**Density and mean nearest-neighbour distance of crystals of space group C2/m**

This table holds density and mean nearest-neighbour distance for 11 crystals of space group C2/m. The calculations used PBEsol as implemented in VASP. The column with mean atomic mass needs no calculation. The formula fixes it.

```json
[
  {"crystal": "TiSiGe", "mean atomic mass (u)": 49.53, "density (g/cm³)": 5.555, "mean nearest-neighbour distance (Å)": 2.5097},
  {"crystal": "Ge3Bi2Te3Se3", "mean atomic mass (u)": 114.14, "density (g/cm³)": 6.878, "mean nearest-neighbour distance (Å)": 2.8259},
  {"crystal": "ZrHf3Ti2N6", "mean atomic mass (u)": 67.21, "density (g/cm³)": 10.305, "mean nearest-neighbour distance (Å)": 2.1643},
  {"crystal": "Zn2CdGeSn2O8", "mean atomic mass (u)": 48.66, "density (g/cm³)": 6.302, "mean nearest-neighbour distance (Å)": 2.0604},
  {"crystal": "Hg2TeSe", "mean atomic mass (u)": 151.94, "density (g/cm³)": 9.961, "mean nearest-neighbour distance (Å)": 2.7980},
  {"crystal": "K4AgAuSb2", "mean atomic mass (u)": 88.09, "density (g/cm³)": 4.449, "mean nearest-neighbour distance (Å)": 3.0978},
  {"crystal": "KAg3Se2", "mean atomic mass (u)": 86.77, "density (g/cm³)": 6.245, "mean nearest-neighbour distance (Å)": 2.7246},
  {"crystal": "Hf6C5", "mean atomic mass (u)": 102.82, "density (g/cm³)": 12.802, "mean nearest-neighbour distance (Å)": 2.2302},
  {"crystal": "Li6H5F", "mean atomic mass (u)": 5.47, "density (g/cm³)": 1.143, "mean nearest-neighbour distance (Å)": 1.9874},
  {"crystal": "HfTiN2", "mean atomic mass (u)": 63.59, "density (g/cm³)": 10.126, "mean nearest-neighbour distance (Å)": 2.1403},
  {"crystal": "AgAu6", "mean atomic mass (u)": 184.24, "density (g/cm³)": 18.072, "mean nearest-neighbour distance (Å)": 2.8641}
]
```

Across the table, the mean nearest-neighbour distance ranges from 1.9874 Å for Li6H5F to 3.0978 Å for K4AgAuSb2. A higher mean atomic mass tends to go with a larger mean nearest-neighbour distance. Not all crystals follow this. Hg2TeSe has a higher mean atomic mass than K4AgAuSb2, 151.94 u against 88.09 u. Its mean nearest-neighbour distance, 2.7980 Å, is still smaller than the 3.0978 Å of K4AgAuSb2. ZrHf3Ti2N6 and TiSiGe break the trend too. The mean atomic mass is 67.21 u for ZrHf3Ti2N6 and 49.53 u for TiSiGe, so it is higher for ZrHf3Ti2N6. The mean nearest-neighbour distance is 2.1643 Å for ZrHf3Ti2N6 and 2.5097 Å for TiSiGe, so ZrHf3Ti2N6's mean nearest-neighbour distance is smaller.